**Calculated minimum optical phonon frequency and maximum zone-centre phonon frequency without LO shift of crystals that contain aluminium**

This table collects SevenNet-l3i5 results for the minimum optical phonon frequency and maximum zone-centre phonon frequency without LO shift of 9 crystals that contain aluminium. I performed the calculations with SevenNet.

| crystal | min. optical phonon at Γ (cm⁻¹) | max. phonon at Γ, no LO shift (cm⁻¹) |
|---|---|---|
| AlGa6As4P3 (R3m) | 34.02 | 351 |
| AlCoCu (half-Heusler) | 244.89 | 308 |
| MgAlHC (P4/mmm) | −585.91 | 858 |
| TiAlAs2 (P-4m2) | 61.49 | 279 |
| LaSc2AlO6 (P3m1) | −123.44 | 574 |
| ZnAl2Ga2Pt (R3m) | 46.52 | 263 |
| Sc2TiAlO6 (Fm-3m) | −340.47 | 885 |
| AlRe2B2 (Cmmm) | 70.29 | 587 |
| Nb3Al2W3C4 (P3m1) | −81.21 | 633 |

- Across the table, the maximum zone-centre phonon frequency without LO shift and the minimum optical phonon frequency broadly move in opposite directions.
- An exception is found for AlCoCu and ZnAl2Ga2Pt: the maximum zone-centre phonon frequency without LO shift of AlCoCu is higher (308 cm⁻¹ against 263 cm⁻¹), yet its minimum optical phonon frequency is higher (244.89 cm⁻¹ against 46.52 cm⁻¹).
- AlRe2B2 is a further exception: its maximum zone-centre phonon frequency without LO shift is higher than that of AlGa6As4P3 (587 cm⁻¹ against 351 cm⁻¹), yet its minimum optical phonon frequency is higher than that of AlGa6As4P3 (70.29 cm⁻¹ against 34.02 cm⁻¹).

In the phonon frequencies I list in this table, a negative value stands for an imaginary frequency, which indicates that the structure is not stable in this form.